# Minimum direct gap and effective electron mass for a set of crystals that contain oxygen

This table summarises the minimum direct gap and effective electron mass of 7 crystals that contain oxygen. The values are not measured but were calculated with HISS in the unnamed code. The structures used here are those obtained from a previous relaxation with HSE06+D3. Of the quantities listed, only the mean atomic mass is independent of the calculations, since it is fixed by the formula.

```
crystal	mean atomic mass (u)	minimum direct gap (eV)	electron mass (mₑ)
CO2 (rutile)	14.7	9.8	0.71
CO2 (Cmce)	14.7	9.8	0.71
CaCl2O4 (Ccce)	25.0	5.6	0.78
H4CN2O (P-42_1m)	7.5	7.5	0.80
H3C4S2NO (P-1)	13.2	2.3	1.10
SeCO (R3m)	35.7	5.9	1.32
FeC5O5 (C2/c)	17.8	5.5	3.35
```

Crystals with a larger minimum direct gap tend, on the whole, to have a smaller effective electron mass. H4CN2O departs from this trend. Its minimum direct gap is larger than that of CaCl2O4 (7.5 eV against 5.6 eV), yet its effective electron mass is larger (0.80 mₑ against 0.78 mₑ).